Calculated values of the density of states near the Fermi level, work function and maximum atomic spin moment are presented for 12 films with (100) faces. The calculations were carried out with CP2K at the LDA level. The calculations employ structures relaxed in advance with PBEsol.

| crystal | crystal structure | film | DOS within 0.2 eV of the Fermi level (states/eV per atom) | work function (eV) | max. spin moment of an atom (μB) |
|---|---|---|---|---|---|
| FeCo(100) | Cmmm | 7.0 Å | 1.1 | 3.7 | 3.067 |
| MgMnGe(100) | – | 8 Å, Mg at the surface | 0.8 | 4.3 | 3.231 |
| VO2(100) | – | 11 Å, O at the surface | 0.5 | 6.2 | 1.321 |
| CaMn2Ge2(100) | I4/mmm | 5.9 Å | 0.8 | 3.7 | 3.340 |
| MnP(100) | Pnma | 7.7 Å | 0.8 | 4.9 | 2.595 |
| FeNi(100) | C2/m | 4.1 Å | 1.2 | 4.9 | 2.961 |
| MnAlGe(100) | P4/nmm | 9.6 Å | 0.6 | 4.6 | 3.033 |
| MnGaNi2(100) | I4/mmm | 3.7 Å | 0.6 | 4.3 | 4.203 |
| Cr2SbAs(100) | Pmn2_1 | 3.6 Å | 0.5 | 5.0 | 3.161 |
| CrO2(100) | P4_2/mnm | 8.8 Å | 0.4 | 6.2 | 2.341 |
| Mn2CuSn(100) | Ama2 | 8.6 Å | 0.8 | 4.5 | 3.749 |
| Mn2Fe3(100) | C2/m | 5.7 Å | 1.4 | 3.4 | 2.934 |

In broad terms, the work function tends to be smaller where the density of states near the Fermi level is higher. One exception is FeNi(100) relative to MnGaNi2(100). The density of states near the Fermi level is 1.2 states/eV per atom for FeNi(100) and 0.6 states/eV per atom for MnGaNi2(100), but the work function of FeNi(100), 4.9 eV, is larger than the 4.3 eV of MnGaNi2(100). The 7 crystals that contain manganese have a mean work function of 4.2 eV, compared with 5.2 eV for the remainder.